For 9 crystals that contain oxygen we calculated the density, formation energy and mean nearest-neighbour distance with r2SCAN in VASP 6.6.1, and the results are gathered in the table below. While the other values are calculated, the mean atomic mass is read off from the composition given by the formula.

```
crystal	density (g/cm³)	formation energy (eV/atom)	mean nearest-neighbour distance (Å)	mean atomic mass (u)
TaAsO (P2_1/c)	9.7	-1.39	2.1979	91
Ba3TiSn2O9 (P4/mmm)	6.8	-2.81	2.1919	56
Hf3GeO8 (Pm-3m)	9.9	-3.09	2.1308	61
ZrHf3O8 (I-42m)	9.5	-3.85	2.0522	63
NaNb2AgO6 (R3)	5.6	-2.46	1.9946	41
NbCrO4 (I-4m2)	4.8	-2.68	1.9790	35
Zr3SiO8 (P-43m)	5.6	-3.58	1.9038	36
VAuO3 (R-3)	8.1	-1.57	1.8804	59
LuScSi2O7 (C2/m)	4.9	-3.50	1.7224	35
```

The density ranges from 4.8 g/cm³ for NbCrO4 up to 9.9 g/cm³ for Hf3GeO8. There is a general tendency for the mean atomic mass to be higher in crystals whose density is higher, with some exceptions. One exception to this is Hf3GeO8, which has a higher density than TaAsO (9.9 g/cm³ against 9.7 g/cm³), yet its mean atomic mass of 61 u is lower than the 91 u of TaAsO. The density of a crystal follows directly from two numbers: the mean atomic mass and the volume per atom. Dividing the first, in u, by the second, in Å³, and multiplying by 1.6605 gives g/cm³.